On the net spin moment per atom, surface energy and work function of films that contain vanadium

The table below lists the net spin moment per atom, surface energy and work function of 12 films that contain vanadium. All values were calculated with PBE using VASP 6.6.1.

```json
[
  {"crystal": "VAlCoCu(110)", "crystal structure": "P4mm", "film": "3.9 Å", "net moment per atom (μB)": 0.00, "surface energy (J/m²)": 1.8, "work function (eV)": 4.542},
  {"crystal": "VBiN2F2(010)", "crystal structure": "Cmmm", "film": "3.8 Å", "net moment per atom (μB)": 0.16, "surface energy (J/m²)": 0.2, "work function (eV)": 5.158},
  {"crystal": "TiVGe4(110)", "crystal structure": "F222", "film": "8.6 Å", "net moment per atom (μB)": 0.17, "surface energy (J/m²)": 1.5, "work function (eV)": 4.002},
  {"crystal": "VPt3(111)", "crystal structure": "Cu3Au type", "film": "11.3 Å", "net moment per atom (μB)": 0.24, "surface energy (J/m²)": 1.7, "work function (eV)": 5.212},
  {"crystal": "TiV3O8(010)", "crystal structure": "Immm", "film": "9.7 Å", "net moment per atom (μB)": 0.25, "surface energy (J/m²)": 0.4, "work function (eV)": 5.631},
  {"crystal": "VO2(100)", "crystal structure": "C2/m", "film": "11.5 Å", "net moment per atom (μB)": 0.33, "surface energy (J/m²)": 0.7, "work function (eV)": 4.630},
  {"crystal": "VPtSi(110)", "crystal structure": "half-Heusler", "film": "4.1 Å", "net moment per atom (μB)": 0.35, "surface energy (J/m²)": 1.7, "work function (eV)": 4.544},
  {"crystal": "VCo2Sn(110)", "crystal structure": "Heusler", "film": "6.4 Å", "net moment per atom (μB)": 0.35, "surface energy (J/m²)": 1.6, "work function (eV)": 4.452},
  {"crystal": "VTeO(100)", "crystal structure": "Cmmm", "film": "12.8 Å", "net moment per atom (μB)": 0.39, "surface energy (J/m²)": 0.2, "work function (eV)": 4.979},
  {"crystal": "VCrPt4(100)", "crystal structure": "C2/m", "film": "8.4 Å", "net moment per atom (μB)": 0.58, "surface energy (J/m²)": 2.0, "work function (eV)": 4.993},
  {"crystal": "VMnO4(001)", "crystal structure": "P2_1/c", "film": "9.8 Å", "net moment per atom (μB)": 0.67, "surface energy (J/m²)": 0.8, "work function (eV)": 5.371},
  {"crystal": "VF2(001)", "crystal structure": "rutile", "film": "6.6 Å", "net moment per atom (μB)": 1.00, "surface energy (J/m²)": 0.9, "work function (eV)": 2.606}
]
```

When the entries are compared, no systematic connection is found between the net spin moment per atom and the work function.